Bulk modulus and band gap across crystals of three elements, calculated values

The table below lists the bulk modulus and band gap of 7 crystals of three elements, which I calculated with PBEsol in the unnamed code. The mean atomic mass in the table is not a calculated result. It follows directly from the chemical formula.

| crystal | structure | bulk modulus (GPa) | mean atomic mass (u) | band gap (eV) |
|---|---|---|---|---|
| PbSnS2 | R-3m | 60 | 97.5 | 0.24 |
| ScOF | P4/nmm | 159 | 26.7 | 4.43 |
| Cr2AlB2 | Cmmm | 241 | 30.5 | 0.00 |
| InGaN2 | P3m1 | 154 | 53.1 | 0.31 |
| K2SO4 | Pnma | 30 | 24.9 | 5.42 |
| Ti3InN | Pm-3m | 168 | 54.5 | 0.00 |
| TlBiS2 | P4/mmm | 63 | 119.4 | 0.00 |

I see a tendency for the mean atomic mass to run against the band gap: where the band gap is larger, the mean atomic mass is mostly lower. One exception is PbSnS2: its band gap is larger than that of Cr2AlB2 (0.24 eV against 0.00 eV), yet its mean atomic mass is higher (97.5 u against 30.5 u).